**Table of sheets that contain phosphorus with computed mean nearest-neighbour distance and band gap**

We computed mean nearest-neighbour distance and band gap with PBEsol in GPAW for 7 sheets that contain phosphorus, and the table gives the results.

```
crystal	mean nearest-neighbour distance (Å)	band gap (eV)
V3Bi2PC6	1.941	0.5
InBiPF	2.526	0.4
V3BiP2C6	1.901	0.1
Ge2P2Te	2.422	0.0
Zr2PTe2	2.716	0.0
InBiPCl	2.742	0.0
InBiPBr	2.805	0.0
```

As a rule, crystals with a larger band gap here have a smaller mean nearest-neighbour distance, though not every pair follows it. Look at V3Bi2PC6 and V3BiP2C6 to see that the rule is not strict: V3Bi2PC6 has a larger band gap (0.5 eV against 0.1 eV), but a larger mean nearest-neighbour distance (1.941 Å against 1.901 Å).